# Table of formation energy, Fermi velocity and volume per atom for crystals that contain zirconium

This table lists the formation energy, Fermi velocity and volume per atom of 6 crystals that contain zirconium, as calculated with PBE in VASP.

\begin{tabular}{lrrr}
\hline
crystal & formation energy (eV/atom) & mean Fermi velocity (×10⁵ m/s) & volume per atom (Å³) \\
\hline
ZrIr (CsCl type) & -0.7978 & 5.88 & 18.05 \\
ZrTaC2 (P-4m2) & -0.2485 & 5.57 & 15.23 \\
ZrSiGeC (R3m) & -0.0185 & 4.84 & 18.86 \\
ZrWS2 (Pmm2) & -0.7330 & 4.63 & 16.06 \\
ZrCrRu2 (P4/mmm) & -0.1299 & 2.36 & 15.48 \\
ZrHfAlNi (F-43m) & 0.0274 & 1.99 & 17.58 \\
\hline
\end{tabular}

No clear relation between volume per atom and Fermi velocity can be seen in this table. With 18.86 Å³, ZrSiGeC has the largest volume per atom listed, while ZrTaC2 has the smallest at 15.23 Å³.